Calculated maximum instantaneous d-shell moment and maximum lasting d-shell moment for crystals that contain germanium

The table lists maximum instantaneous d-shell moment and maximum lasting d-shell moment for 17 crystals that contain germanium, calculated with PBEsol+DMFT in w2dynamics. All structures used here come from a prior relaxation with PBEsol. DMFT describes the paramagnet at 600 K.

| crystal | structure | max. instantaneous moment of a d shell (μB) | max. lasting moment of a d shell (μB) |
|---|---|---|---|
| GaCo3Ge2 | P6/mmm | 1.4 | 0.3 |
| Nb3Ge | Pm-3n | 1.7 | 0.2 |
| Mo3Ge | Pm-3n | 1.7 | 0.1 |
| TiMnRhGe | F-43m | 1.8 | 0.1 |
| Fe3Ge2Pb | P6/mmm | 1.9 | 1.0 |
| Fe3GePb2 | P-6m2 | 2.1 | 1.4 |
| AlFe6Ge2 | P-62m | 2.1 | 1.4 |
| Mn3Ge | Pm-3n | 2.2 | 1.0 |
| CrCoGe | P6_3/mmc | 2.8 | 2.2 |
| CrFeCoGe | F-43m | 2.8 | 2.2 |
| CrNiGe | P6_3/mmc | 2.9 | 2.3 |
| Mn3Fe6SiGe2 | Immm | 3.1 | 2.8 |
| Mn4Co2SiGe | P-4m2 | 3.1 | 2.8 |
| MnRuGe | P6_3/mmc | 3.3 | 3.1 |
| Mn2AlCo4Ge | P4/nmm | 3.5 | 3.3 |
| MnCo2Ge | Heusler | 3.6 | 3.4 |
| MnPtGe | P6_3/mmc | 3.6 | 3.4 |

A mean maximum instantaneous d-shell moment of 3.0 μB holds for the 8 crystals that contain manganese, compared with 2.2 μB for the others. Crystals with a larger maximum instantaneous d-shell moment mostly have a larger maximum lasting d-shell moment as well. TiMnRhGe and GaCo3Ge2 go against this. The maximum instantaneous d-shell moment is 1.8 μB for TiMnRhGe and 1.4 μB for GaCo3Ge2, while the maximum lasting d-shell moment is 0.1 μB for TiMnRhGe and 0.3 μB for GaCo3Ge2, so TiMnRhGe has the smaller maximum lasting d-shell moment despite its larger maximum instantaneous d-shell moment.